# Computed density and volume per atom of crystals of space group P-3m1

The table lists the density and volume per atom of 11 crystals of space group P-3m1, calculated with PBE in VASP. Unlike the other columns, the mean atomic mass derives from the formula rather than from the calculations.

```json
[
  {"crystal": "LiH", "density (g/cm³)": 0.81, "volume per atom (Å³)": 8.12, "mean atomic mass (u)": 3.97},
  {"crystal": "Cs2Cl3", "density (g/cm³)": 2.80, "volume per atom (Å³)": 44.10, "mean atomic mass (u)": 74.43},
  {"crystal": "NaAl5O2", "density (g/cm³)": 2.94, "volume per atom (Å³)": 13.42, "mean atomic mass (u)": 23.74},
  {"crystal": "LaAl3N2", "density (g/cm³)": 3.46, "volume per atom (Å³)": 19.81, "mean atomic mass (u)": 41.31},
  {"crystal": "Ca2AgF", "density (g/cm³)": 3.60, "volume per atom (Å³)": 23.89, "mean atomic mass (u)": 51.76},
  {"crystal": "TaSi5B2", "density (g/cm³)": 5.27, "volume per atom (Å³)": 13.50, "mean atomic mass (u)": 42.87},
  {"crystal": "NbWS4", "density (g/cm³)": 5.62, "volume per atom (Å³)": 19.95, "mean atomic mass (u)": 67.50},
  {"crystal": "Al4GaRu2", "density (g/cm³)": 5.68, "volume per atom (Å³)": 15.87, "mean atomic mass (u)": 54.26},
  {"crystal": "Sr2ZrO3", "density (g/cm³)": 5.91, "volume per atom (Å³)": 14.72, "mean atomic mass (u)": 52.41},
  {"crystal": "Nb3Si2", "density (g/cm³)": 6.21, "volume per atom (Å³)": 17.92, "mean atomic mass (u)": 66.98},
  {"crystal": "Sn2C", "density (g/cm³)": 6.62, "volume per atom (Å³)": 20.86, "mean atomic mass (u)": 83.14}
]
```

Cs2Cl3 shows the largest volume per atom in the table (44.10 Å³), while LiH shows the smallest volume per atom (8.12 Å³). Where the volume per atom is larger, the mean atomic mass is usually higher too.

LaAl3N2 has a larger volume per atom than Sr2ZrO3 (19.81 Å³ against 14.72 Å³), yet its mean atomic mass is lower, at 41.31 u against 52.41 u. Ca2AgF is a further exception when compared with Nb3Si2. Its volume per atom is larger, 23.89 Å³ versus 17.92 Å³, but its mean atomic mass is lower, 51.76 u versus 66.98 u.